# Table of densities of states near the Fermi level for crystals of two elements

For 17 crystals of two elements, we calculated the densities of states near the Fermi level with AM05, using ABINIT 10.8.3, and collect the results in the following table. The geometries entering these calculations come from a prior relaxation with PBEsol. The mean atomic mass in the table is not a result of the calculations. It follows directly from the chemical formula.

```
crystal    structure  mean atomic mass (u)  DOS within 0.2 eV of the Fermi level (states/eV per atom)
CePt            Cmcm                   168                                                       3.12
W4Mo            R-3m                   166                                                       0.49
NbW4            R-3m                   166                                                       0.39
InBi            Immm                   162                                                       0.44
PtSi     zinc blende                   112                                                       0.40
PtSi            Pnma                   112                                                       0.23
PtSi       CsCl type                   112                                                       0.33
WMo5            P2/m                   111                                                       0.58
Nb5W            P2/m                   108                                                       1.20
LaS        rock salt                    85                                                       0.55
HfCl2       fluorite                    83                                                       1.27
HfF2          I4/mmm                    72                                                       0.54
LaAl2    cubic Laves                    64                                                       0.64
HfH2          I4/mmm                    60                                                       0.17
ZrN        NiAs type                    53                                                       0.26
YAl2     cubic Laves                    48                                                       0.59
Si3C           P-4m2                    24                                                       0.14
```

Of all entries, CePt shows the highest density of states near the Fermi level, at 3.12 states/eV per atom, while Si3C shows the lowest density of states near the Fermi level, at 0.14 states/eV per atom. Knowing the mean atomic mass of a crystal in this set tells one little about its density of states near the Fermi level. The mean atomic mass hardly distinguishes CePt (168 u) from NbW4 (166 u), but the density of states near the Fermi level does: 3.12 states/eV per atom against 0.39 states/eV per atom.